## Results on density of states near the Fermi level, density, mean nearest-neighbour distance and formation energy for crystals of space group I4/mmm

This report covers 8 crystals of space group I4/mmm. Their density of states near the Fermi level, density, mean nearest-neighbour distance and formation energy were obtained from r2SCAN calculations carried out in VASP and are given in the following table.

```
crystal   DOS within 0.2 eV of the Fermi level (states/eV per atom)  density (g/cm³)  mean nearest-neighbour distance (Å)  formation energy (eV/atom)
Ta3NbRu4                                                        0.8            13.61                               2.7128                      -0.341
WSi2                                                            0.1             9.89                               2.5913                      -0.304
Hg5Te4Se                                                        0.6             9.59                               2.9325                      -0.054
CdCu2                                                           0.3             9.24                               2.5643                       0.058
HgPb2H6                                                         0.2             9.13                               2.1056                       0.502
TiMo2                                                           0.8             8.43                               2.6980                      -0.150
GaSe                                                            0.1             6.04                               2.4714                      -0.428
Ca2NbO4                                                         0.4             4.16                               2.0648                      -3.042
```

Where the density is higher, the mean nearest-neighbour distance is usually larger too. One departure from the trend concerns CdCu2 and TiMo2. With a density of 9.24 g/cm³, CdCu2 lies above TiMo2 at 8.43 g/cm³, but its mean nearest-neighbour distance, 2.5643 Å, is smaller than that of TiMo2, 2.6980 Å. The density ranges from 4.16 g/cm³ for Ca2NbO4 to 13.61 g/cm³ for Ta3NbRu4.